The band gaps of crystals that contain nitrogen

We calculated the band gaps of 10 crystals that contain nitrogen with r2SCAN, using VASP, and collect the results here. The structures used here come from an earlier relaxation with PBE. Unlike the other columns, the mean atomic mass is taken from the formula rather than calculated.

```
crystal	mean atomic mass (u)	band gap (eV)
HfSiN2O (Cm)	50	3.5
GaAlN2 (Pmc2_1)	31	3.3
Sc2Al3BN6 (P3m1)	22	2.6
HfGe5N8 (Pm)	47	1.8
Sc4GaInN6 (C2/m)	37	1.4
Sn2CN4 (Pm)	44	0.3
TaNbCN (Pmn2_1)	75	0.0
Ta2NbCN2 (Pm)	82	0.0
ZrHf2MoN4 (Pmm2)	75	0.0
Ta2N (P-31m)	125	0.0
```

As a rule, the band gap is smaller where the mean atomic mass is higher, with some exceptions. The trend does not hold for HfSiN2O and Sc4GaInN6. With 50 u against 37 u, HfSiN2O has the higher mean atomic mass, and still its band gap, at 3.5 eV, is larger than that of Sc4GaInN6, at 1.4 eV.